## Mean nearest-neighbour distance, band gap, density and lattice parameter c in crystals of space group C222 that contain oxygen

The following table contains the mean nearest-neighbour distance, band gap, density and lattice parameter c of 9 crystals of space group C222 that contain oxygen. None of the values are measured. They were obtained from calculations with r2SCAN in VASP.

```
crystal    mean nearest-neighbour distance (Å)  band gap (eV)  density (g/cm³)  c (Å)
Hf3SnO8                                   2.05            4.8              7.8   5.62
Hf2NbMoO8                                 2.01            0.6              6.9   5.62
Zr2HfSnO8                                 2.06            4.7              6.0   5.64
V2O                                       1.99            0.0              5.9   4.94
Zr2HfGeO8                                 1.98            4.3              5.9   5.53
Zr2HfSiO8                                 1.91            3.9              5.7   5.48
HfTi3O8                                   1.94            2.7              5.2   5.42
Ti2NbMoO8                                 1.97            0.0              4.6   5.50
Ti2NbVO8                                  1.95            0.0              4.3   5.42
```

As a rule, though not without exceptions, the crystals whose lattice parameter c is larger are also those whose mean nearest-neighbour distance is larger. A case that does not fit is that of Zr2HfSiO8 and V2O. The lattice parameter c is 5.48 Å for Zr2HfSiO8 and 4.94 Å for V2O, and the mean nearest-neighbour distance is 1.91 Å and 1.99 Å, so the crystal with the larger lattice parameter c here has the smaller mean nearest-neighbour distance.

The 6 crystals that contain hafnium have a mean lattice parameter c of 5.55 Å, compared with 5.29 Å for the others. A clear trend appears in the series Zr2HfSiO8 5.48 Å, Zr2HfGeO8 5.53 Å, Zr2HfSnO8 5.64 Å. Here a single element moves down its group, and the lattice parameter c becomes larger each time. The largest lattice parameter c in the table belongs to Zr2HfSnO8 (5.64 Å), while V2O has the smallest (4.94 Å).